Calculated values, rVV10 in the unnamed code: mean nearest-neighbour distance, band gap and energy above the bulk for 8 single layers, one row per crystal.

| crystal | mean nearest-neighbour distance (Å) | band gap (eV) | energy above the bulk (J/m²) |
|---|---|---|---|
| CdNiCl4 | 2.4819 | 1.44 | 0.27 |
| GaSe | 2.4940 | 1.63 | 0.31 |
| ZrTiP2Cl2 | 2.5088 | 1.66 | 0.35 |
| SiP | 2.2894 | 1.88 | 0.36 |
| CdSnSeS | 2.6361 | 0.97 | 0.37 |
| Si2Te | 2.4422 | 0.00 | 0.43 |
| NbWTe4 | 2.7828 | 0.00 | 0.50 |
| MnFePBr | 2.3463 | 0.00 | 0.54 |

The energy above the bulk and the band gap tend to move in opposite directions in this table, although a few rows break the pattern. Compare SiP and CdNiCl4. The energy above the bulk of SiP is higher (0.36 J/m² against 0.27 J/m²), and still its band gap is larger (1.88 eV against 1.44 eV).